Each of the 8 sheets that contain sulfur in the table has been treated with HSE06@PBE in GPAW, and the ionisation energy, electron affinity and band gap given there are the results of these calculations. The structures used here are those obtained from a preceding relaxation with rev-vdW-DF2.

```
crystal,form,ionisation energy (eV),electron affinity (eV),band gap (eV)
Ge2Sb2S5,single layer,5.719,4.7,0.97
PtSnSe2S2,single layer,5.958,4.5,1.45
ZrSeS,2 layers,6.303,4.8,1.53
PtS2,2 layers,6.181,4.6,1.56
MoS2,3 layers,5.569,3.9,1.64
WS2,3 layers,5.425,3.7,1.74
CdSnP2S6,2 layers,5.979,3.7,2.30
Pb3SO6,single layer,6.751,3.0,3.74
```

Crystals with a larger band gap tend to have a smaller electron affinity. Counter to this trend, the band gap of ZrSeS (1.53 eV) is larger than that of Ge2Sb2S5 (0.97 eV), and yet the electron affinity of ZrSeS (4.8 eV) is larger than that of Ge2Sb2S5 (4.7 eV). The largest band gap in the table, 3.74 eV, belongs to Pb3SO6, whereas Ge2Sb2S5 has the smallest, 0.97 eV.